A table of crystals that contain carbon and their Fermi velocity and density of states near the Fermi level

Elk was used to compute the Fermi velocity and density of states near the Fermi level of 8 crystals that contain carbon with revPBE. The table collects the results. These calculations start from structures that were already relaxed with PBEsol. The mean atomic mass is bookkeeping. It follows from the formula of each crystal.

| crystal | structure | mean atomic mass (u) | mean Fermi velocity (×10⁵ m/s) | DOS within 0.2 eV of the Fermi level (states/eV per atom) |
|---|---|---|---|---|
| NbC | zinc blende | 52.46 | 5.4 | 0.49 |
| MoC | WC type | 53.98 | 5.7 | 0.21 |
| HfVCN | R3m | 63.86 | 4.1 | 0.44 |
| TiWC | P3m1 | 81.24 | 2.2 | 0.32 |
| ZrWC | P3m1 | 95.69 | 2.1 | 0.51 |
| NbWC | P3m1 | 96.25 | 6.3 | 0.36 |
| HfWC | P3m1 | 124.78 | 2.3 | 0.32 |
| TaWC | P3m1 | 125.60 | 6.7 | 0.33 |

Does the Fermi velocity follow the density of states near the Fermi level here? Not in any clear way. Take the series TiWC 2.2 ×10⁵ m/s, ZrWC 2.1 ×10⁵ m/s, HfWC 2.3 ×10⁵ m/s. One element goes down its group, but the Fermi velocity follows no steady direction.